# Calculated band gaps for crystals of space group P-6m2

For 8 crystals of space group P-6m2, the band gaps were obtained from optB88-vdW calculations carried out in CP2K 2026.2, and the results are compiled below. The geometries used here were obtained from an earlier relaxation with r2SCAN+D3(BJ). The mean atomic mass column is determined by the formula of each crystal, not by the calculations.

```
crystal,mean atomic mass (u),band gap (eV)
WSeS,98.3,0.727
In4SeS3,79.3,0.610
MoSeS,69.0,0.565
InSe,96.9,0.315
NbTeS,84.2,0.000
ReSeS,99.1,0.000
TaPI,112.9,0.000
TiWSe2S2,75.6,0.000
```

A close match in mean atomic mass between WSeS (98.3 u) and InSe (96.9 u) is not reflected in the band gap, which amounts to 0.727 eV and 0.315 eV, respectively. For the crystals considered here, mean atomic mass and band gap vary largely independently of each other.